# A table of effective electron mass, band gap and electronic permittivity for crystals that contain silicon

The effective electron mass, band gap and electronic permittivity given below for 7 crystals that contain silicon come from calculations with EV93 in VASP. The geometries used here come from earlier relaxations with HSE06. The column of mean atomic masses is derived from the formulas, not from the calculations.

| crystal | electron mass (mₑ) | band gap (eV) | electronic relative permittivity | mean atomic mass (u) |
|---|---|---|---|---|
| In2CdSiO6 (R-3) | 0.235 | 1.70 | 4.322 | 46.61 |
| SiSn3O8 (P3m1) | 0.391 | 2.31 | 2.330 | 42.68 |
| Ca2SiGeO6 (Fm-3m) | 0.304 | 2.54 | 3.879 | 27.69 |
| SnSiO4 (P6_3mc) | 0.498 | 3.33 | 2.160 | 35.13 |
| Si3SnO8 (P3m1) | 0.731 | 3.51 | 2.116 | 27.58 |
| Lu2CdSiO6 (R-3) | 0.408 | 3.61 | 4.119 | 58.64 |
| Y2CdSiO6 (R-3) | 0.501 | 4.04 | 4.210 | 41.43 |

As a rule, though not in every case, the crystals with a higher electronic permittivity are also those with a higher mean atomic mass. In2CdSiO6 and Lu2CdSiO6 go against this tendency: with an electronic permittivity of 4.322, In2CdSiO6 exceeds Lu2CdSiO6 (4.119) in this respect, yet its mean atomic mass, 46.61 u, is lower than that of Lu2CdSiO6, 58.64 u. At one end of the range sits In2CdSiO6, whose electronic permittivity is 4.322, and at the other end sits Si3SnO8, with 2.116. For the 3 crystals that contain tin, the mean electronic permittivity comes to 2.202, and for the rest it comes to 4.133.